Data for crystals of space group I-4m2: Debye temperature, band gap and bulk modulus

In the table below, 14 crystals of space group I-4m2 are listed together with their Debye temperature, band gap and bulk modulus, which were calculated with PBE using VASP.

| crystal | elastic Debye temperature (K) | band gap (eV) | bulk modulus (GPa) |
|---|---|---|---|
| TiWO4 | 529 | 0.0 | 176.2 |
| MnSe | 195 | 1.3 | 47.4 |
| GaIn2Sb3 | 201 | 0.0 | 39.0 |
| ZnCd2Te3 | 173 | 0.7 | 37.7 |
| ZnCd2S3 | 251 | 1.2 | 58.3 |
| ZnCd2Se3 | 203 | 0.6 | 48.5 |
| ZrPtRuSi2 | 418 | 0.0 | 193.1 |
| HfPtRuSi2 | 369 | 0.0 | 199.0 |
| MgCd2Te3 | 166 | 1.1 | 34.9 |
| AlGa4P5 | 444 | 1.6 | 78.0 |
| Si4GeC5 | 1018 | 1.4 | 204.3 |
| In5Sb3As2 | 202 | 0.0 | 40.7 |
| LaNbSi2O8 | 525 | 2.3 | 168.2 |
| Be4CdSe5 | 357 | 2.3 | 67.8 |

- Crystals with a higher bulk modulus mostly have a higher Debye temperature as well.
- An exception is found in HfPtRuSi2 and LaNbSi2O8: HfPtRuSi2 has the higher bulk modulus of the two (199.0 GPa against 168.2 GPa), yet its Debye temperature is lower than that of LaNbSi2O8 (369 K against 525 K).
- The Debye temperature ranges from 166 K for MgCd2Te3 to 1018 K for Si4GeC5.

It is usual for band gaps obtained with PBE to be smaller than those measured.